Calculations with LDA in CP2K 2026.2 gave mean nearest-neighbour distance, density and formation energy for 6 crystals that contain bismuth. The table collects the results. Unlike the other columns, the mean atomic mass follows directly from the formula.

| crystal | structure | mean atomic mass (u) | mean nearest-neighbour distance (Å) | density (g/cm³) | formation energy (eV/atom) |
|---|---|---|---|---|---|
| BiSb3Te5Se | Cm | 129.12 | 2.851 | 7.005 | -0.089 |
| MnBiSe2I | C2/m | 109.75 | 2.686 | 7.030 | -0.453 |
| BiF3 | Pnma | 66.49 | 2.378 | 8.470 | -2.497 |
| Bi2SO2 | I4/mmm | 96.40 | 2.476 | 9.258 | -1.007 |
| LaBi3 | Cu3Au type | 191.46 | 3.481 | 10.657 | -0.590 |
| Tl2BiSb | P4/mmm | 184.88 | 3.308 | 10.709 | 0.042 |

Ranking by the mean atomic mass gives exactly the ranking by the mean nearest-neighbour distance. The mean nearest-neighbour distance ranges from 2.378 Å for BiF3 to 3.481 Å for LaBi3.